### Computed values of mean nearest-neighbour distance, density and effective hole mass: crystals that contain tin

Listed below are 12 crystals that contain tin with their mean nearest-neighbour distance, density and effective hole mass, as obtained from PBEsol calculations in GPAW. The mean atomic mass derives from the composition alone and was not part of the calculations.

| crystal | mean atomic mass (u) | mean nearest-neighbour distance (Å) | density (g/cm³) | hole mass (mₑ) |
|---|---|---|---|---|
| Ba3Sn2 (P4_32_12) | 129.88 | 3.288 | 5.63 | 0.85 |
| Cs4SnPb3F12 (Im-3m) | 75.00 | 2.574 | 5.70 | 0.29 |
| SnPbSb2Cl2O4 (Amm2) | 70.43 | 2.374 | 6.51 | 1.04 |
| Cd4SnS6 (Cc) | 69.16 | 2.465 | 4.77 | 0.49 |
| CaSnPbCl6 (P312) | 64.30 | 2.765 | 3.67 | 0.85 |
| Hf2SnO6 (P-3m1) | 63.52 | 2.180 | 9.78 | 0.97 |
| Ba3TiSn2O9 (P4/mmm) | 56.08 | 2.185 | 6.87 | 1.39 |
| SnF2 (P2_12_12_1) | 52.24 | 2.107 | 4.95 | 1.56 |
| TiSnC2 (P-4m2) | 47.65 | 2.079 | 5.49 | 0.62 |
| BaAl2SnO6 (R32) | 40.60 | 1.998 | 6.09 | 1.11 |
| ZnGe2SnO7 (C2) | 40.12 | 1.816 | 5.41 | 2.39 |
| SiGeSn2O8 (Cmm2) | 38.84 | 1.878 | 6.25 | 1.49 |

The effective hole mass is largest for ZnGe2SnO7 (2.39 mₑ) and smallest for Cs4SnPb3F12 (0.29 mₑ). The table shows a tendency for the effective hole mass to be smaller in crystals whose mean nearest-neighbour distance is larger. The tendency does not hold in every case. Compare SnPbSb2Cl2O4 and TiSnC2: the former has the larger mean nearest-neighbour distance (2.374 Å against 2.079 Å), but its effective hole mass is larger (1.04 mₑ against 0.62 mₑ). For SnF2 and TiSnC2, the mean nearest-neighbour distance is 2.107 Å and 2.079 Å respectively, nearly the same, whereas the effective hole mass is 1.56 mₑ and 0.62 mₑ.